For 6 crystals that contain aluminium, we calculated the bulk moduli with PBEsol, using the unnamed plane-wave code. The results are collected in the table below. The mean atomic mass is not produced by the calculations but is fixed by the formula.

```json
[
  {"crystal": "Al2Cu (P4/mmm)", "mean atomic mass (u)": 39, "bulk modulus (GPa)": 99},
  {"crystal": "ZrAl3 (I4/mmm)", "mean atomic mass (u)": 43, "bulk modulus (GPa)": 108},
  {"crystal": "CoAl (CsCl type)", "mean atomic mass (u)": 43, "bulk modulus (GPa)": 194},
  {"crystal": "Ni3Al (P6_3/mmc)", "mean atomic mass (u)": 51, "bulk modulus (GPa)": 203},
  {"crystal": "WAlB (Cmcm)", "mean atomic mass (u)": 74, "bulk modulus (GPa)": 238},
  {"crystal": "ScAl (Cmcm)", "mean atomic mass (u)": 36, "bulk modulus (GPa)": 76}
]
```

WAlB has the highest bulk modulus in the table, at 238 GPa, and ScAl has the lowest bulk modulus, at 76 GPa. The mean atomic mass and the bulk modulus largely go together in this set: a higher mean atomic mass usually comes with a higher bulk modulus.